Table: density and mean nearest-neighbour distance of crystals of three elements

For 18 crystals of three elements, we calculated the density and mean nearest-neighbour distance with rSCAN, using GPAW. The results are collected in the following table. The mean atomic mass in the table is not a calculated result. It follows directly from the formula.

| crystal | structure | density (g/cm³) | mean atomic mass (u) | mean nearest-neighbour distance (Å) |
|---|---|---|---|---|
| KYS2 | R-3m | 3.10 | 48.03 | 2.86 |
| Au2SnBi | P-6m2 | 12.14 | 180.41 | 2.86 |
| Rb3KF4 | Pm-3m | 3.62 | 46.44 | 2.77 |
| Mg4Se3S | Pm-3m | 3.85 | 45.77 | 2.70 |
| HgZnTe2 | P3m1 | 6.78 | 130.29 | 2.70 |
| CdPbS2 | P3m1 | 5.35 | 95.93 | 2.61 |
| In2AsP | P3m1 | 5.17 | 83.88 | 2.58 |
| AlGaSe2 | I4/mcm | 4.47 | 63.66 | 2.57 |
| LiPd2Si | Heusler | 7.93 | 61.97 | 2.56 |
| Zn3Te2Se | P3m1 | 5.55 | 88.39 | 2.54 |
| LiBeAs | P4/nmm | 3.47 | 30.29 | 2.44 |
| Al3GaP4 | P-43m | 2.78 | 34.32 | 2.37 |
| PbTiO3 | cubic perovskite | 8.26 | 60.61 | 2.13 |
| GaBP2 | P-4m2 | 3.74 | 35.62 | 2.12 |
| ZrHfO4 | I-4m2 | 6.55 | 55.62 | 2.06 |
| HfSiC2 | P-4m2 | 7.33 | 57.65 | 2.00 |
| Ga3AlN4 | P-43m | 5.34 | 36.52 | 1.92 |
| AgNO3 | R3m | 4.66 | 33.97 | 1.53 |

Crystals with a higher density mostly have a higher mean atomic mass as well. This does not hold for AgNO3 and KYS2. The density of AgNO3 is higher (4.66 g/cm³ against 3.10 g/cm³), but its mean atomic mass of 33.97 u is lower than the 48.03 u of KYS2.

KYS2 is less dense than AgNO3 even though its atoms are heavier. This comes down to volume per atom alone, with 25.689 Å³ for KYS2 against 12.102 Å³ for AgNO3. Looking at the density column, the values range from 2.78 g/cm³ for Al3GaP4 up to 12.14 g/cm³ for Au2SnBi.